**Crystals that contain sulfur compared by Young's modulus and minimum direct gap**

Collected here are 8 crystals that contain sulfur together with their Young's modulus and minimum direct gap, as calculated in SIESTA with LDA.

```
crystal,Young's modulus (GPa),minimum direct gap (eV)
WSeS (P3m1),90.5,1.4
MgHgS2 (P6_3mc),42.6,0.9
Al2CuAsS2 (I-4m2),96.2,1.0
AlSiPS (P3m1),56.9,1.8
PtS2 (P6_3mc),86.9,0.8
LiAuS2 (Pnnm),40.0,1.1
PtSnS4 (P-3m1),85.7,1.0
Ga4TeSe2S (R3m),50.1,0.5
```

At 1.8 eV, the minimum direct gap of AlSiPS is the largest in the table. At the other end stands Ga4TeSe2S, whose minimum direct gap of 0.5 eV is the smallest. The Young's modulus does not follow the minimum direct gap in any clear way here.